**Calculated substitution energy and density of states near the Fermi level of gold-doped crystals**

This table gathers substitution energy and density of states near the Fermi level for 19 gold-doped crystals. All of them came from PBE calculations run in GPAW 26.7.0.

```
crystal   crystal structure                                                             defect  substitution energy (eV)  DOS within 0.4 eV of the Fermi level (states/eV per atom)
Al2NiRu             Heusler                                         Au-doped, cell of 32 atoms                     1.099                                                       0.41
Li2AgSn               F-43m                                         Au-doped, cell of 32 atoms                    -0.627                                                       0.26
Al3Rh                P4/mmm                                         Au-doped, cell of 32 atoms                     1.400                                                       0.41
Co3NiSi4                 R3                                         Au-doped, cell of 32 atoms                     2.855                                                       0.38
LiMg2Pt                R-3m  Au-doped, +2% biaxial strain in the (111) plane, cell of 32 atoms                    -0.380                                                       0.35
Co                      fcc                                         Au-doped, cell of 27 atoms                     0.848                                                       1.09
SrPt2           cubic Laves                                         Au-doped, cell of 24 atoms                     0.382                                                       0.57
PdPb2                I4/mcm                                         Au-doped, cell of 24 atoms                     0.378                                                       0.47
LiPd2Sn             Heusler                                         Au-doped, cell of 32 atoms                     0.604                                                       0.40
PdPtSi2              Pmn2_1                                         Au-doped, cell of 32 atoms                     1.599                                                       0.29
ZrCdCu2             Heusler                                         Au-doped, cell of 32 atoms                    -0.492                                                       0.40
In2FeS4              spinel                                         Au-doped, cell of 28 atoms                     0.515                                                       0.31
ZrRuP                 P-62m                                         Au-doped, cell of 27 atoms                     1.429                                                       0.53
MgVAs2             P6_3/mmc                                         Au-doped, cell of 32 atoms                     1.416                                                       0.42
Pt2MoSi3             Pmc2_1                                         Au-doped, cell of 24 atoms                     1.587                                                       0.24
MnPt3            Cu3Au type                                         Au-doped, cell of 32 atoms                     1.653                                                       0.90
PdSe2                  Pa-3                                         Au-doped, cell of 24 atoms                     0.917                                                       0.57
TaAl3            Cu3Au type                                         Au-doped, cell of 32 atoms                    -0.825                                                       0.56
Zr2Ni                I4/mcm                                         Au-doped, cell of 24 atoms                    -0.059                                                       1.20
```

The densities of states near the Fermi level did not follow the substitution energies in any evident way. The 3 crystals that contain silicon had a mean density of states near the Fermi level of 0.30 states/eV per atom, the rest one of 0.55 states/eV per atom.

All defects were treated as neutral. Their energies assumed that atoms were exchanged with the pure elements.